This brief collects calculated values of minimum direct gap and effective hole mass for 15 crystals that contain hafnium. All calculations were done with PBEsol in SIESTA 5.4.2.

```
crystal                minimum direct gap (eV)  hole mass (mₑ)
HfSiO4 (I4_1/amd)                         5.65           2.215
Sr3Hf2SnO9 (P-3m1)                        4.45           1.176
Zr4HfO10 (R-3m)                           3.65           0.704
BaSrHf2O6 (Fm-3m)                         3.55           1.181
Zr2HfTiO8 (I-4)                           3.44           1.506
HfO2 (Pnma)                               3.27           0.999
Hf2SnPb3O9 (P3m1)                         2.94           0.881
HfSiGeN4 (I2_12_12_1)                     2.90           1.035
Sr2HfTiO6 (P4/m)                          2.68           1.208
Zr2HfSiO8 (C2/m)                          2.45           2.331
Hf2GeSnO8 (Cmm2)                          2.14           1.776
HfTi3O8 (Cmmm)                            2.03           2.294
HfSn3O8 (Cmmm)                            1.64           1.563
Zr2HfSiO8 (Pmmm)                          1.54           2.301
HfTiS4 (Pc)                               0.62           0.313
```

Knowing the effective hole mass of a crystal here says little about its minimum direct gap.